Calculated minimum direct gaps for crystals of space group I4/m

For 12 crystals of space group I4/m, the minimum direct gaps were calculated at the HSE06@PBE level using GPAW 26.7.0. The results are collected in the following table. These calculations start from structures relaxed with PBEsol. The mean atomic mass follows from the formula alone and is not computed.

| crystal | mean atomic mass (u) | minimum direct gap (eV) |
|---|---|---|
| Ga2Te5 | 111.1 | 1.2 |
| HfSnPb2O6 | 80.8 | 3.5 |
| Ba2WPbO6 | 76.2 | 3.2 |
| La2ReO5 | 68.0 | 2.3 |
| SnS2 | 60.9 | 1.1 |
| Sr2NbBiO6 | 57.3 | 3.5 |
| Sr2TaInO6 | 56.7 | 6.1 |
| Sr2ZrHfO6 | 54.1 | 5.9 |
| Sr2TaGaO6 | 52.2 | 6.0 |
| Sr2TaAlO6 | 47.9 | 5.5 |
| Sr2ZnMoO6 | 43.3 | 4.3 |
| Ca2ZrSnO6 | 38.6 | 6.1 |

Crystals with a larger minimum direct gap tend to have a lower mean atomic mass. Compare Sr2TaInO6 and Sr2ZnMoO6: the minimum direct gap is 6.1 eV for Sr2TaInO6 and 4.3 eV for Sr2ZnMoO6, so Sr2TaInO6 has the larger minimum direct gap. Its mean atomic mass, however, is higher: 56.7 u against 43.3 u.

Consider Sr2TaAlO6 5.5 eV, Sr2TaGaO6 6.0 eV, Sr2TaInO6 6.1 eV. Only one element is exchanged, each time for the next one down the group, and the minimum direct gap rises every time. Split the table into the 3 crystals that contain tantalum and the rest. The mean minimum direct gap is 5.9 eV for the first group and 3.5 eV for the second.